## Crystals of space group Pmm2: density of states near the Fermi level and Fermi velocity

We calculated the density of states near the Fermi level and Fermi velocity of 18 crystals of space group Pmm2. The method was PBE, and the runs were done in CP2K 2026.2. Before these calculations, the crystal structures had been relaxed. The method for that was PBEsol. The mean atomic mass is not a calculated result. It follows directly from the formula.

```
crystal   DOS within 0.2 eV of the Fermi level (states/eV per atom)  mean atomic mass (u)  mean Fermi velocity (×10⁵ m/s)
InAgAu2                                                         0.3                154.16                            11.5
TaNbSi2                                                         0.4                 82.51                             6.8
CaHfAsBr                                                        0.6                 93.35                             5.7
PtIrW2                                                          0.5                188.75                             5.6
AgAuPd2                                                         0.5                129.42                             5.2
TiNbSi2                                                         0.6                 49.24                             4.6
TaRuP2                                                          0.5                 85.99                             4.2
AgIrW2                                                          0.7                166.94                             3.9
TaNbCN                                                          0.5                 74.97                             3.8
ZrHf3                                                           0.8                156.67                             3.4
ScGa2Mo                                                         0.7                 70.09                             3.2
Hf3Ta                                                           1.1                179.11                             3.2
CoNiSiGe                                                        0.5                 54.59                             3.1
ScNbGa2                                                         0.7                 69.33                             3.1
ScTaGa2                                                         0.7                 91.34                             3.1
AlNiCuRh                                                        0.8                 63.03                             2.8
Y2HfNb                                                          1.2                112.30                             2.6
Y2ZrNb                                                          1.2                 90.49                             2.5
```

The density of states near the Fermi level and the Fermi velocity tend to go opposite ways. A higher density of states near the Fermi level usually comes with a lower Fermi velocity. There can be exceptions. Compare AgIrW2 with CoNiSiGe. The density of states near the Fermi level is 0.7 states/eV per atom for AgIrW2 and 0.5 states/eV per atom for CoNiSiGe. The Fermi velocity is 3.9 ×10⁵ m/s for AgIrW2 and 3.1 ×10⁵ m/s for CoNiSiGe. So here the trend breaks, since the Fermi velocity of AgIrW2 is higher. Likewise for CaHfAsBr compared with TaRuP2. The higher density of states near the Fermi level belongs to CaHfAsBr, with 0.6 states/eV per atom against 0.5 states/eV per atom. Its Fermi velocity should then follow the tendency. Instead it is higher, with 5.7 ×10⁵ m/s against 4.2 ×10⁵ m/s for TaRuP2.